This table gives 9 crystals of three elements and their mean nearest-neighbour distance and formation energy. All values come from PET-MAD-S 1.6 calculations run in UPET 0.3.1.

```
crystal   structure  mean nearest-neighbour distance (Å)  formation energy (eV/atom)
Al2CuSn        P4mm                               2.7203                        0.12
GaIn3N4        P2/m                               2.2334                        0.04
GeSiC2         P3m1                               1.9156                        0.02
Cu2AgPt      I4/mmm                               2.6522                       -0.05
ZrNbGe2        Immm                               2.6919                       -0.42
InAlN2         C2/m                               2.1015                       -0.50
ScAgGe        P-62m                               2.7030                       -0.61
Th4AsP3       Im-3m                               3.1005                       -1.23
Zr2Ti3N5       C2/m                               2.1417                       -1.93
```

The mean nearest-neighbour distance does not follow the formation energy in any clear way here. Of the crystals in the table, Th4AsP3 has the largest mean nearest-neighbour distance, at 3.1005 Å. GeSiC2 has the smallest, at 1.9156 Å.